The following values of the defect formation energy and gap between filled and empty levels refer to 14 tellurium vacancies and were obtained from rev-vdW-DF2 calculations performed with VASP.

| crystal | crystal structure | defect | defect formation energy (eV) | gap between filled and empty levels (eV) |
|---|---|---|---|---|
| WMo3Te8 | Imm2 | Te vacancy (site 3 of 4), cell of 23 atoms | 2.896 | 0.14 |
| Mo2Te2SeS | P3m1 | Te vacancy (site 2 of 2), cell of 23 atoms | 2.337 | 0.16 |
| Ge4SnTe4Se | R3m | Te vacancy (site 1 of 4), cell of 29 atoms | 2.506 | 0.00 |
| GeSb4Te7 | P-3m1 | Te vacancy (site 2 of 4), cell of 35 atoms | 1.625 | 0.14 |
| W2TeSe3 | C2/m | Te vacancy, cell of 23 atoms | 2.406 | 0.45 |
| WMoTe3Se | P3m1 | Te vacancy (site 3 of 3), cell of 23 atoms | 2.479 | 0.26 |
| GeBiSb3Te7 | P3m1 | Te vacancy (site 1 of 7), cell of 35 atoms | 1.614 | 0.20 |
| BiSb5Te9 | P3m1 | Te vacancy (site 1 of 9), cell of 44 atoms | 1.496 | 0.14 |
| WMoTe2Se2 | P3m1 | Te vacancy (next to 3 Mo), cell of 23 atoms | 2.470 | 0.00 |
| Sc2Ge2Te5 | P-3m1 | Te vacancy (next to 6 Ge), cell of 35 atoms | 2.396 | 0.30 |
| Mo2Te3Se | P-3m1 | Te vacancy (site 2 of 3), cell of 35 atoms | 2.569 | 0.00 |
| Ga8Te2Se3S3 | P1 | Te vacancy (site 2 of 2), cell of 31 atoms | 1.509 | 0.25 |
| ScGe2SbTe5 | P3m1 | Te vacancy (next to 3 Ge and 3 Sc), cell of 35 atoms | 2.762 | 0.52 |
| Mo4Te7Se | P3m1 | Te vacancy (site 6 of 7), cell of 35 atoms | 2.693 | 0.00 |

With almost equal defect formation energy, namely 2.506 eV for the Te vacancy in Ge4SnTe4Se and 2.479 eV for the Te vacancy in WMoTe3Se, the two crystals nevertheless show a clear difference in gap between filled and empty levels: 0.00 eV and 0.26 eV. Within this table, the defect formation energy and the gap between filled and empty levels show no clear relation to each other. These are neutral defects. Their energies are referenced to atoms exchanged with the pure elements.